This entry collects the shear modulus, lattice parameter a and lattice parameter b of 18 crystals of space group I2_12_12_1. All values come from PET-MAD-S 1.6 calculations run in UPET.

| crystal | shear modulus (GPa) | a (Å) | b (Å) |
|---|---|---|---|
| AlCuBrN | 40.2 | 4.8564 | 4.904 |
| BeGeTeC | 54.5 | 4.9470 | 4.981 |
| BeGeAsP | 56.3 | 5.2847 | 5.307 |
| ZnGeAsP | 42.9 | 5.5315 | 5.588 |
| ZnSnAsP | 35.6 | 5.7473 | 5.767 |
| Zn3Sn2PbAs2P4 | 35.0 | 5.7854 | 5.782 |
| ZnSiSbAs | 36.7 | 5.7920 | 5.866 |
| GaCuAsBr | 21.5 | 5.7145 | 5.874 |
| AlGaSbAs | 33.8 | 5.9226 | 5.925 |
| InAg5AuSn | 16.8 | 6.0015 | 5.998 |
| MgSnAsP | 23.9 | 5.9789 | 6.058 |
| ZnSnSbAs | 27.4 | 6.0570 | 6.074 |
| InCuAsCl | 16.7 | 5.8218 | 6.151 |
| CdPbAsP | 21.1 | 6.0547 | 6.155 |
| HgSiSbAs | 27.2 | 6.0626 | 6.183 |
| MgSiSbAs | 26.2 | 6.0902 | 6.216 |
| MgGeSbAs | 23.0 | 6.1174 | 6.266 |
| CdSnBiSb | 16.9 | 6.5833 | 6.701 |

Crystals with a larger lattice parameter b tend to have a lower shear modulus, though the trend is not strict. Among the crystals that break the pattern are MgSiSbAs and InAg5AuSn, where a larger lattice parameter b for MgSiSbAs (6.216 Å against 5.998 Å) goes with a higher shear modulus (26.2 GPa against 16.8 GPa). The highest shear modulus in the set belongs to BeGeAsP (56.3 GPa), and the lowest belongs to InCuAsCl (16.7 GPa). A mean shear modulus of 44.2 GPa is found for the 4 crystals that contain germanium, compared with 27.1 GPa for all other entries.